# Calculated estimated Vickers hardness, elastic constant C11, density and longitudinal speed of sound of crystals of space group P3m1

Each of the 7 crystals of space group P3m1 in the table was calculated with PBE using SIESTA 5.4.2, and the columns give their estimated Vickers hardness, elastic constant C11, density and longitudinal speed of sound.

\begin{tabular}{lrrrr}
\hline
crystal & estimated Vickers hardness (GPa) & C11 (GPa) & density (g/cm³) & longitudinal speed of sound (km/s) \\
\hline
AlGa2SbP2 & 5.46 & 117.09 & 4.03 & 5.3 \\
Al3SbAs2 & 5.39 & 113.50 & 3.77 & 5.4 \\
GaAlAs2 & 5.98 & 123.87 & 4.25 & 5.3 \\
Si3Ge & 8.64 & 165.45 & 3.03 & 7.2 \\
GaAlP2 & 7.08 & 144.11 & 3.12 & 6.7 \\
AlIn3N4 & 8.62 & 203.28 & 5.92 & 5.9 \\
Si3Sn & 6.65 & 127.42 & 3.48 & 6.0 \\
\hline
\end{tabular}

As a rule, though not always, a crystal with a higher longitudinal speed of sound has a lower density. An exception is found in AlIn3N4 and AlGa2SbP2, where the crystal with the higher longitudinal speed of sound, AlIn3N4 (5.9 km/s against 5.3 km/s), has the higher density, 5.92 g/cm³ against 4.03 g/cm³.